## Calculated lattice parameter c, volume per atom and density for a set of crystals of space group C2/c that contain zinc

The following table reports calculated values of the lattice parameter c, volume per atom and density for 6 crystals of space group C2/c that contain zinc, obtained at the PBEsol level in Quantum ESPRESSO.

```
crystal    c (Å)  volume per atom (Å³)  density (g/cm³)
NaZnBO3    5.596                 10.08             4.04
MgZnSi2O6  5.296                 10.94             3.67
MgZnGe2O6  5.180                 11.08             4.96
CaZnSi2O6  5.259                 11.09             3.86
ZnGeO3     5.190                 11.16             5.54
MgZn2      5.727                 15.97             5.37
```

No consistent connection between the lattice parameter c and the density emerges from these data.